# Comparing maximum gap near the Fermi level and substitution energy across point defects in crystals that contain hafnium

This table covers 14 point defects in crystals that contain hafnium. For each one it gives the maximum gap near the Fermi level and substitution energy. We calculated these with PBEsol, using VASP 6.6.1.

| crystal | crystal structure | defect | max. gap near the Fermi level (eV) | substitution energy (eV) |
|---|---|---|---|---|
| SrHfO3 | I4/mcm | Y-doped, cell of 30 atoms | 4.26 | 1.675 |
| Zr3HfO8 | P-4m2 | Y-doped, cell of 48 atoms | 4.18 | 2.265 |
| Zr2HfSiO8 | I-4 | Ga-doped, cell of 48 atoms | 4.14 | 4.831 |
| HfO2 | P2_1/c | Si-doped, cell of 24 atoms | 4.13 | 4.196 |
| HfSiO4 | P2_1 | B-doped, cell of 24 atoms | 4.12 | 4.278 |
| Sr2ZrHfO6 | I4/m | Cl-doped, cell of 40 atoms | 3.76 | 4.952 |
| ZrHfGe2O8 | P422 | Y-doped, cell of 48 atoms | 3.66 | 1.883 |
| HfTiO4 | F-43m | Ag-doped, cell of 24 atoms | 3.57 | 13.745 |
| ZrHfO4 | P-4m2 | Ti-doped, cell of 24 atoms | 3.50 | 1.405 |
| HfSO | P2_13 | Cl-doped, cell of 24 atoms | 2.77 | 1.077 |
| Sr3HfTi2O9 | Cmmm | Ni-doped, cell of 30 atoms | 1.13 | 8.062 |
| HfGe2N4 | Cc | C-doped, cell of 28 atoms | 1.01 | 2.611 |
| HfTiSi2C4 | P3m1 | Ga-doped, cell of 32 atoms | 0.89 | 2.034 |
| Mg2HfSiAs4 | I-4 | Ga-doped, cell of 32 atoms | 0.84 | 0.669 |

In the table, the substitution energy ranges from 0.669 eV for Ga-doped Mg2HfSiAs4 to 13.745 eV for Ag-doped HfTiO4. So Ag-doped HfTiO4 has the highest substitution energy and Ga-doped Mg2HfSiAs4 the lowest substitution energy. There is no clear trend between maximum gap near the Fermi level and substitution energy in this set of crystals. Of the crystals in the table, 3 contain titanium. On average, their substitution energy is 7.947 eV. For the remaining ones it is 2.713 eV. All defects here are neutral. The energies assume that atoms are exchanged with the pure elements.